This table collects 7 crystals that contain hydrogen together with their mean nearest-neighbour distance and density. The values come from calculations with PET-OMAD-S, run in UPET 0.3.1.

```
crystal,structure,mean nearest-neighbour distance (Å),density (g/cm³)
Cs3RbH4,Pm-3m,3.0879,3.4
K4H3Br,Pm-3m,3.0404,1.8
Li2HCl,P4/mbm,2.1907,1.5
LaAlH6,R-3m,1.8194,3.8
AlBiH6,Fm-3m,1.7978,3.6
PtH4,I4_1md,1.6197,8.4
MoSnH2O6,R-3,1.5488,5.9
```

The highest density belongs to PtH4 (8.4 g/cm³), and the lowest to Li2HCl (1.5 g/cm³). Crystals with a higher density mostly have a smaller mean nearest-neighbour distance. The trend is not followed by Cs3RbH4 and Li2HCl. The density of Cs3RbH4 is higher (3.4 g/cm³, against 1.5 g/cm³ for Li2HCl), while the mean nearest-neighbour distance of Cs3RbH4, at 3.0879 Å, is larger than the 2.1907 Å of Li2HCl.